## A table of maximum atomic spin moment, volume per atom and formation energy for crystals that contain oxygen

The table below lists the maximum atomic spin moment, volume per atom and formation energy of 18 crystals that contain oxygen, all calculated with PBE+U in VASP.

```json
[
  {"crystal": "LiMnBO3", "structure": "P-6", "max. spin moment of an atom (μB)": 4.6, "volume per atom (Å³)": 10.45, "formation energy (eV/atom)": -2.520},
  {"crystal": "Li2NiAgO3", "structure": "Pm", "max. spin moment of an atom (μB)": 1.7, "volume per atom (Å³)": 10.96, "formation energy (eV/atom)": -1.230},
  {"crystal": "Mn4AgAu3O12", "structure": "Im-3", "max. spin moment of an atom (μB)": 3.9, "volume per atom (Å³)": 11.17, "formation energy (eV/atom)": -1.237},
  {"crystal": "Y2NiRuO6", "structure": "P2_1/c", "max. spin moment of an atom (μB)": 1.7, "volume per atom (Å³)": 11.54, "formation energy (eV/atom)": -2.683},
  {"crystal": "Cr3AlAg4O8", "structure": "C2/m", "max. spin moment of an atom (μB)": 3.0, "volume per atom (Å³)": 11.64, "formation energy (eV/atom)": -1.717},
  {"crystal": "Mg2Ta2Cr2O9", "structure": "C2/c", "max. spin moment of an atom (μB)": 3.7, "volume per atom (Å³)": 11.69, "formation energy (eV/atom)": -2.911},
  {"crystal": "Na2V3CoO8", "structure": "R3c", "max. spin moment of an atom (μB)": 2.7, "volume per atom (Å³)": 11.78, "formation energy (eV/atom)": -2.206},
  {"crystal": "Cr2Fe2O7", "structure": "C2/m", "max. spin moment of an atom (μB)": 4.0, "volume per atom (Å³)": 12.14, "formation energy (eV/atom)": -1.704},
  {"crystal": "Ca2Fe2PbO7", "structure": "Cmc2_1", "max. spin moment of an atom (μB)": 4.2, "volume per atom (Å³)": 12.48, "formation energy (eV/atom)": -2.140},
  {"crystal": "BaSr2V6O15", "structure": "C2", "max. spin moment of an atom (μB)": 1.0, "volume per atom (Å³)": 12.60, "formation energy (eV/atom)": -2.751},
  {"crystal": "Ba4NaV3O12", "structure": "Im-3m", "max. spin moment of an atom (μB)": 0.0, "volume per atom (Å³)": 13.34, "formation energy (eV/atom)": -2.766},
  {"crystal": "V3Tl2BiO8", "structure": "C2/m", "max. spin moment of an atom (μB)": 1.9, "volume per atom (Å³)": 14.42, "formation energy (eV/atom)": -1.898},
  {"crystal": "MnTlOF3", "structure": "P2_1", "max. spin moment of an atom (μB)": 4.3, "volume per atom (Å³)": 14.98, "formation energy (eV/atom)": -2.156},
  {"crystal": "Rb2VW3O12", "structure": "Cm", "max. spin moment of an atom (μB)": 1.0, "volume per atom (Å³)": 15.47, "formation energy (eV/atom)": -2.339},
  {"crystal": "K2V2MnO7", "structure": "P-42_1m", "max. spin moment of an atom (μB)": 4.5, "volume per atom (Å³)": 18.15, "formation energy (eV/atom)": -2.397},
  {"crystal": "Rb2NiAs2O7", "structure": "P2_12_12", "max. spin moment of an atom (μB)": 1.8, "volume per atom (Å³)": 18.22, "formation energy (eV/atom)": -1.840},
  {"crystal": "Rb2K2Cr2O5", "structure": "P2_1/c", "max. spin moment of an atom (μB)": 3.0, "volume per atom (Å³)": 18.77, "formation energy (eV/atom)": -1.766},
  {"crystal": "Cs3CrCuO4", "structure": "Amm2", "max. spin moment of an atom (μB)": 2.9, "volume per atom (Å³)": 22.02, "formation energy (eV/atom)": -1.501}
]
```

Knowing the formation energy of a crystal here says little about its maximum atomic spin moment. A close match in formation energy does not guarantee one in maximum atomic spin moment. Li2NiAgO3 (-1.230 eV/atom) and Mn4AgAu3O12 (-1.237 eV/atom) show this, with maximum atomic spin moments of 1.7 μB and 3.9 μB. Ba4NaV3O12 has the smallest maximum atomic spin moment in the set, 0.0 μB, while that of LiMnBO3 is the largest, at 4.6 μB. Splitting the table helps: the 4 entries that contain manganese average 4.3 μB in maximum atomic spin moment, the remaining ones 2.3 μB.